**Calculated band gap and electron affinity of films with (111) faces**

This entry collects the band gap and electron affinity of 7 films with (111) faces. The values are results of r2SCAN calculations performed with GPAW. The crystal structures had previously been relaxed with PBE, and these calculations were made on the relaxed structures.

| crystal | crystal structure | film | band gap (eV) | electron affinity (eV) |
|---|---|---|---|---|
| Ge(111) | diamond | 16.6 Å, H-capped | 0.44 | 4.12 |
| SrH2(111) | fluorite | 10.2 Å | 2.04 | 2.35 |
| RbNaS(111) | – | 9 Å, Na at the surface | 2.09 | 2.20 |
| RbKS(111) | – | 9 Å, K at the surface | 2.33 | 1.10 |
| Rb2S(111) | – | 9 Å, Rb at the surface | 2.17 | 0.82 |
| Li2O(111) | antifluorite | 10.7 Å | 3.43 | 0.71 |
| C(111) | diamond | 6.2 Å, H-capped | 3.34 | 0.57 |

At the upper end of the range in band gap stands Li2O(111), with 3.43 eV. At the lower end stands Ge(111), with 0.44 eV. A tendency is apparent: the band gap is mostly smaller in those crystals where the electron affinity is larger. The tendency does not hold for RbKS(111) and Rb2S(111). With an electron affinity of 1.10 eV, RbKS(111) lies above Rb2S(111) at 0.82 eV, yet the band gap of RbKS(111) is larger, with 2.33 eV against 2.17 eV.